Formation energy and band gap of crystals of space group R3

Below are formation energy and band gap for 12 crystals of space group R3. The values were computed with PBE, using GPAW 26.7.0. The mean atomic mass is not a calculated result. It follows from the formula.

| crystal | mean atomic mass (u) | formation energy (eV/atom) | band gap (eV) |
|---|---|---|---|
| Si7Sn | 39 | 0.2009 | 0.0 |
| Si3Sn | 51 | 0.1099 | 0.3 |
| Ta3Nb3HgSn | 143 | 0.0518 | 0.0 |
| CoAuSn2 | 123 | −0.0821 | 0.0 |
| In6AsP5 | 77 | −0.2495 | 0.3 |
| Al4Co3Ni | 43 | −0.4664 | 0.0 |
| AlFeBiAsO6 | 46 | −1.5244 | 0.9 |
| Na3VH6O7 | 14 | −1.5476 | 3.9 |
| ScFe3O6 | 31 | −1.7808 | 0.6 |
| MgSi2GeO6 | 25 | −2.2311 | 3.6 |
| ZrTiZn2O6 | 37 | −2.4396 | 3.3 |
| Mg2ZrGeO6 | 31 | −2.5731 | 3.8 |

Crystals with a higher formation energy mostly have a smaller band gap. The tendency does not hold for Si3Sn and Al4Co3Ni. Although the formation energy of Si3Sn (0.1099 eV/atom) is higher than that of Al4Co3Ni (−0.4664 eV/atom), its band gap (0.3 eV) is larger than that of Al4Co3Ni (0.0 eV). Likewise, Na3VH6O7 has a higher formation energy than ZrTiZn2O6 (−1.5476 eV/atom against −2.4396 eV/atom) and still a larger band gap (3.9 eV against 3.3 eV). The formation energy of Si7Sn, 0.2009 eV/atom, is the highest in the table. That of Mg2ZrGeO6, −2.5731 eV/atom, is the lowest.